**Table of volume per atom and density, crystals that contain nitrogen**

For 10 crystals that contain nitrogen, the volume per atom and density were calculated with HSE06 in VASP. The values are given below. The mean atomic mass is not a calculated result. It follows from the formula.

```
crystal    structure  mean atomic mass (u)  volume per atom (Å³)  density (g/cm³)
H4CN2O       P-42_1m                     8                   9.1             1.37
BN         rock salt                    12                   5.2             3.95
AlN        rock salt                    20                   8.2             4.16
TiN        rock salt                    31                   9.3             5.51
GaN      zinc blende                    42                  11.4             6.12
Ga3PN2          P3m1                    45                  14.1             5.28
Cu3N       ReO3 type                    51                  14.0             6.05
YN         rock salt                    51                  14.5             5.89
ZrN        rock salt                    53                  11.9             7.36
HfN        CsCl type                    96                  10.8            14.84
```

Volume per atom: maximum for YN (14.5 Å³), minimum for BN (5.2 Å³). Crystals with a larger volume per atom mostly have a higher mean atomic mass as well. An exception is Ga3PN2: its volume per atom is larger than that of HfN (14.1 Å³ against 10.8 Å³), yet its mean atomic mass is lower (45 u against 96 u).